### Maximum gap near the Fermi level and change in volume per atom of selected point defects in crystals that contain arsenic

Below are 6 point defects in crystals that contain arsenic with their maximum gap near the Fermi level and change in volume per atom. The values come from PBEsol calculations in VASP 6.6.1.

| crystal | crystal structure | defect | max. gap near the Fermi level (eV) | change in volume (%) |
|---|---|---|---|---|
| Al2SbAs | R3m | Cd-doped, cell of 28 atoms | 0.210 | 0.62 |
| AlInAsP | Pmn2_1 | 12.5% Sn | 0.997 | 0.62 |
| Al2GaAs3 | Imm2 | P-doped, cell of 30 atoms | 1.344 | -0.80 |
| Ga3AsP2 | Cmc2_1 | 16.7% Zn | 0.891 | -0.76 |
| Mg3As2 | P-3m1 | Si-doped, cell of 30 atoms | 0.635 | 0.06 |
| Al3AsP2 | C222 | 25% Se | 1.126 | 1.34 |

P-doped Al2GaAs3 has the largest maximum gap near the Fermi level in the table (1.344 eV) and Cd-doped Al2SbAs the smallest (0.210 eV). The change in volume per atom does not follow the maximum gap near the Fermi level in any evident way in these data.